## Debye temperature, estimated Vickers hardness and volume per atom: values for crystals of two elements

Calculations with PBEsol in the unnamed code supplied the Debye temperature, estimated Vickers hardness and volume per atom shown below for 7 crystals of two elements.

<table>
<tr><th>crystal</th><th>structure</th><th>elastic Debye temperature (K)</th><th>estimated Vickers hardness (GPa)</th><th>volume per atom (Å³)</th></tr>
<tr><td>Ge7Sn</td><td>Cm</td><td>314.4</td><td>6.17</td><td>24.2</td></tr>
<tr><td>Si2Sn</td><td>Cm</td><td>375.7</td><td>6.52</td><td>24.3</td></tr>
<tr><td>SiGe7</td><td>Pmn2_1</td><td>363.0</td><td>7.24</td><td>22.4</td></tr>
<tr><td>SiGe</td><td>Imm2</td><td>450.4</td><td>8.52</td><td>21.3</td></tr>
<tr><td>Si7Ge</td><td>P-43m</td><td>565.2</td><td>9.08</td><td>20.3</td></tr>
<tr><td>Si7C</td><td>Pmm2</td><td>661.4</td><td>10.19</td><td>17.1</td></tr>
<tr><td>SiC4</td><td>R-3m</td><td>1499.8</td><td>40.96</td><td>7.5</td></tr>
</table>

In this table the highest Debye temperature belongs to SiC4 (1499.8 K) and the lowest to Ge7Sn (314.4 K). As a rule, though not without exceptions, the crystals whose Debye temperature is higher also have the higher estimated Vickers hardness. Compared with SiGe7, Si2Sn has the higher Debye temperature (375.7 K against 363.0 K) and yet the lower estimated Vickers hardness (6.52 GPa against 7.24 GPa). Among the entries, 4 crystals contain germanium. Their mean Debye temperature is 423.2 K, while that of the others is 845.6 K.